Computed band gap and electron affinity for sheets that contain gallium

Here I report calculated band gap and electron affinity for 6 sheets that contain gallium. All values come from r2SCAN calculations carried out in GPAW. For the crystal structures, I relied on a prior relaxation performed with PBE+D3(BJ).

<table>
<tr><th>crystal</th><th>form</th><th>band gap (eV)</th><th>electron affinity (eV)</th></tr>
<tr><td>GaS</td><td>4 layers</td><td>2.02</td><td>3.94</td></tr>
<tr><td>GaTe</td><td>parallel, Te over Te</td><td>1.39</td><td>3.89</td></tr>
<tr><td>GaSe</td><td>turned 180°, Se over Ga</td><td>2.03</td><td>3.73</td></tr>
<tr><td>GaCuBr4</td><td>3 layers</td><td>0.43</td><td>4.91</td></tr>
<tr><td>AlGaCl6</td><td>single layer</td><td>4.45</td><td>3.86</td></tr>
<tr><td>Ga2SeS</td><td>2 layers</td><td>2.18</td><td>3.68</td></tr>
</table>

I observe a tendency for the band gap to decrease as the electron affinity increases, with some exceptions. Compare GaS and GaTe. The electron affinity of GaS is larger (3.94 eV against 3.89 eV), but its band gap is larger (2.02 eV against 1.39 eV), contrary to the tendency.

A nearly identical electron affinity (3.89 eV for GaTe, 3.86 eV for AlGaCl6) does not imply a similar band gap: the values are 1.39 eV and 4.45 eV. AlGaCl6 shows the largest band gap in the table, 4.45 eV, while GaCuBr4 shows the smallest, 0.43 eV.